The table below lists maximum gap near the Fermi level and maximum atomic spin moment for 9 point defects in crystals that contain caesium, all calculated with HSE06 in VASP 6.6.1. The structures used here had already been relaxed with PBEsol.

```
crystal      crystal structure                             defect  max. gap near the Fermi level (eV)  max. spin moment of an atom (μB)
CsKHCl                    P4mm         Se-doped, cell of 32 atoms                                 4.0                              0.46
Cs2ZrI6                  Fm-3m                           12.5% Ba                                 2.0                              0.35
CsBr                 CsCl type         Te-doped, cell of 32 atoms                                 3.2                              0.46
CsTlICl                   P4mm        I vacancy, cell of 31 atoms                                 2.1                              0.04
Cs2O                      R-3m  Li interstitial, cell of 37 atoms                                 1.5                              0.01
Cs2IBr                  P4/mmm         Se-doped, cell of 32 atoms                                 2.6                              0.51
Cs2Mg2I3Br3              P-6m2         Cu-doped, cell of 30 atoms                                 3.0                              0.45
Cs2InAgBr6               Fm-3m                           8.33% Se                                 1.0                              0.44
CsCl                 rock salt          S-doped, cell of 32 atoms                                 3.0                              0.51
```

As a rule, crystals with a larger maximum atomic spin moment here also have a larger maximum gap near the Fermi level, though not every pair follows it. The tendency does not hold for Se-doped Cs2IBr compared with Se-doped CsKHCl. Although the maximum atomic spin moment of Se-doped Cs2IBr is larger, at 0.51 μB against 0.46 μB, its maximum gap near the Fermi level of 2.6 eV is smaller than the 4.0 eV of Se-doped CsKHCl. The 4 crystals that contain bromine have a mean maximum atomic spin moment of 0.47 μB, and the others one of 0.27 μB.